**Lattice parameter c and longitudinal speed of sound for a set of crystals of space group R32 that contain nitrogen**

For 7 crystals of space group R32 that contain nitrogen, lattice parameter c and longitudinal speed of sound were computed at the HSE06 level using the unnamed plane-wave code and are summarized in the table. Mean atomic mass is determined by the formula and was not computed.

```
crystal  c (Å)  mean atomic mass (u)  longitudinal speed of sound (km/s)
TaV2N3    8.12                  54.1                                 8.6
VMo2N3    8.25                  47.5                                 9.1
VW2N3     8.32                  76.8                                 7.3
Ta2VN3    8.38                  75.8                                 7.6
TaMo2N3   8.47                  69.1                                 7.7
TaW2N3    8.58                  98.4                                 6.5
TaNb2N3   8.59                  68.1                                 8.1
```

Ordering the crystals by mean atomic mass gives exactly the reverse sequence of ordering them by longitudinal speed of sound. Mean longitudinal speed of sound: 8.2 km/s for the 4 crystals that contain vanadium, 7.4 km/s for the rest. The longitudinal speed of sound ranges from 6.5 km/s for TaW2N3 to 9.1 km/s for VMo2N3.